# Results for films that contain oxygen: maximum atomic spin moment and ionisation energy

This table lists the maximum atomic spin moment and ionisation energy of 8 films that contain oxygen, calculated with HSE06 in the unnamed plane-wave code. These calculations start from structures that were relaxed with r2SCAN beforehand.

| crystal | crystal structure | film | max. spin moment of an atom (μB) | ionisation energy (eV) |
|---|---|---|---|---|
| Nb2Cu3O8(010) | P-1 | 9.6 Å | 0.733 | 2.681 |
| VO2(110) | rutile | 6.4 Å | 0.876 | 7.121 |
| Ba3IrO6(010) | C2/m | 6.0 Å | 1.309 | 4.399 |
| CaVO3(100) | Pnma | 10.6 Å | 1.431 | 4.864 |
| Mg4NiO5(100) | C2/m | 17.1 Å | 1.728 | 4.083 |
| TaCrO4(110) | I4_1md | 7.0 Å | 2.444 | 8.133 |
| Ba2FeBiO6(110) | Fm-3m | 5.8 Å | 2.479 | 6.405 |
| Sr2FeCuSO3(100) | P4/nmm | 9.6 Å | 4.053 | 3.660 |

In this table, the maximum atomic spin moment and the ionisation energy don't seem to be related in any clear way. Among these, TaCrO4(110) has the highest ionisation energy (8.133 eV) and Nb2Cu3O8(010) has the lowest ionisation energy (2.681 eV).